Maximum gap near the Fermi level and maximum atomic spin moment of point defects in crystals that contain oxygen

Each row holds one of 8 point defects in crystals that contain oxygen, together with its maximum gap near the Fermi level and maximum atomic spin moment. The values come from LAK calculations run in VASP. For the crystal structures, a prior relaxation with PBEsol was used.

```
crystal   crystal structure                                         defect  max. gap near the Fermi level (eV)  max. spin moment of an atom (μB)
ScAl3O6                  R3                     Zr-doped, cell of 40 atoms                                 5.8                              0.54
HfTi3O8                Amm2                                        12.5% F                                 3.1                              0.45
TiO2               P4_2/mnm  25% Ta, −1% biaxial strain in the (001) plane                                 2.7                              0.36
MgZnGeO4               Imma                   Ge vacancy, cell of 27 atoms                                 2.4                              0.42
NiO                    R-3m               H interstitial, cell of 29 atoms                                 2.0                              1.58
Na5ReO6                C2/m      O vacancy (site 1 of 2), cell of 35 atoms                                 1.9                              0.85
ZrHf3O8                Amm2                      V-doped, cell of 24 atoms                                 1.9                              0.99
CuCrO2                 C2/m               O interstitial, cell of 33 atoms                                 0.8                              2.83
```

On the whole, maximum gap near the Fermi level and maximum atomic spin moment move in opposite directions: where the maximum gap near the Fermi level is larger, the maximum atomic spin moment tends to be smaller. Not every pair follows this. Zr-doped ScAl3O6 has a larger maximum gap near the Fermi level than TiO2 with 25% Ta, 5.8 eV against 2.7 eV, yet its maximum atomic spin moment is larger: 0.54 μB against 0.36 μB. Of all entries, Zr-doped ScAl3O6 has the largest maximum gap near the Fermi level (5.8 eV) and the O interstitial in CuCrO2 the smallest (0.8 eV).